# Carbon-doped crystals, calculated change in volume per atom and substitution energy

Table lists 13 carbon-doped crystals with change in volume per atom and substitution energy, calculated with PBEsol in Quantum ESPRESSO.

| crystal | crystal structure | defect | change in volume (%) | substitution energy (eV) |
|---|---|---|---|---|
| KNb4O5F | P4/mmm | C-doped, cell of 33 atoms | 0.3 | 5.519 |
| Al3NO3 | R-3m | C-doped, cell of 28 atoms | 1.4 | 5.116 |
| In3As2P | P3m1 | C-doped, cell of 24 atoms | -4.0 | 3.287 |
| InN | wurtzite | C-doped, cell of 36 atoms | 0.4 | 3.285 |
| Ba3NaN | P6_3/mmc | C-doped, cell of 30 atoms | 0.8 | 2.832 |
| Hf2S | P6_3/mmc | C-doped, cell of 24 atoms | -1.6 | 2.658 |
| SiSn7 | P-43m | C-doped, cell of 32 atoms | -2.8 | 2.655 |
| Zr2N | P4_2/mnm | C-doped, cell of 24 atoms | 0.7 | 2.188 |
| Ge | diamond | C-doped, cell of 32 atoms | -3.5 | 2.153 |
| Hf2Ti3N5 | C2/m | C-doped, cell of 30 atoms | 0.4 | 1.802 |
| ZrHfN2 | P4/nmm | C-doped, cell of 32 atoms | 0.5 | 1.512 |
| ZrHf3N4 | Pm-3m | C-doped, cell of 32 atoms | 0.5 | 1.373 |
| AlGaAsN | P3m1 | C-doped, cell of 36 atoms | -0.3 | 1.289 |

Substitution energy and change in volume per atom show no consistent trend here.

All defects are neutral, and defect energies are given for exchange of atoms with the pure elements.